Crystals of space group Cm: mean nearest-neighbour distance and density

The rows hold 11 crystals of space group Cm. Their mean nearest-neighbour distance and density are calculated values, obtained with PBEsol in VASP 6.6.1. Mean atomic mass comes from the formula alone, not from the calculations.

```
crystal       mean atomic mass (u)  mean nearest-neighbour distance (Å)  density (g/cm³)
Cu3SbTe3S                    90.91                                2.391              6.1
In3Au2PdSn6                 129.76                                2.801              8.7
TiCu4GeSe3S3                 58.98                                2.277              5.1
MgIn2As                      82.22                                2.750              5.7
Sr3CdSiGe4                   77.10                                2.766              5.3
Al3Ga2InN6                   34.94                                1.923              5.0
Cd3SeS2                      80.05                                2.543              5.1
Sr3Ca4                       60.45                                3.931              2.2
HfSi2GePb2N8                 59.55                                1.893              8.4
CaZn3O4                      37.53                                1.995              4.8
Sc2AlGaS6                    37.90                                2.390              3.3
```

The density ranges from 2.2 g/cm³ for Sr3Ca4 to 8.7 g/cm³ for In3Au2PdSn6. Density and mean atomic mass go together, as a rule. A higher density mostly comes with a higher mean atomic mass. Al3Ga2InN6 breaks the tendency. With 5.0 g/cm³, its density is higher than the 2.2 g/cm³ of Sr3Ca4. Its mean atomic mass of 34.94 u is lower than the 60.45 u of Sr3Ca4. The density of Sr3Ca4 is below that of Al3Ga2InN6, though Sr3Ca4 has the heavier atoms. Each atom of Sr3Ca4 takes 45.21 Å³, against 11.53 Å³. Since density is mean atomic mass divided by volume per atom, that is the whole reason. HfSi2GePb2N8 and Cd3SeS2 likewise go against the tendency. With 8.4 g/cm³, HfSi2GePb2N8 has the higher density of the two. Cd3SeS2 has 5.1 g/cm³. Yet the mean atomic mass of HfSi2GePb2N8, 59.55 u, is lower than that of Cd3SeS2, 80.05 u. Cd3SeS2 has heavier atoms than HfSi2GePb2N8 and is still less dense. The larger volume per atom of Cd3SeS2 accounts for this: 25.91 Å³ against 11.82 Å³. Al3Ga2InN6 and Cd3SeS2 match in density (5.0 g/cm³, 5.1 g/cm³) but not in mean atomic mass (34.94 u, 80.05 u).